Crystals that contain sulfur: effective electron mass, effective hole mass and band gap

For 8 crystals that contain sulfur, this entry gives effective electron mass, effective hole mass and band gap as obtained from MS2 calculations in GPAW. The geometries used here come from an earlier relaxation with r2SCAN+D3(BJ). The column of mean atomic masses is taken from the formulas and not from the calculations.

```
crystal,structure,mean atomic mass (u),electron mass (mₑ),hole mass (mₑ),band gap (eV)
GeS2,P4_2/nmc,45.58,0.2,1.175,1.71
SiGeS4,I4_1/a,38.16,0.4,0.981,1.65
SiS2,P4_2/nmc,30.74,0.4,0.951,2.07
ZrHfSn2S8,Pm,63.63,0.8,0.773,1.28
ZrPtSe2S2,Pm,84.73,0.4,0.734,0.69
Al2SeS,P-6m2,41.25,0.5,0.623,1.60
Ga3InSe3S,P3m1,74.12,0.2,0.344,1.09
TiSn2Se5S,P3m1,79.13,0.7,0.205,0.33
```

A larger effective hole mass goes, on the whole, with a larger band gap. GeS2 runs against this tendency: its effective hole mass of 1.175 mₑ is larger than that of SiS2 (0.951 mₑ), yet its band gap, 1.71 eV, is smaller than the 2.07 eV of SiS2. In this set the effective hole mass is largest for GeS2 (1.175 mₑ) and smallest for TiSn2Se5S (0.205 mₑ).

Not all of these crystals need exist outside of calculations, since calculations of this kind do not show whether they can be made.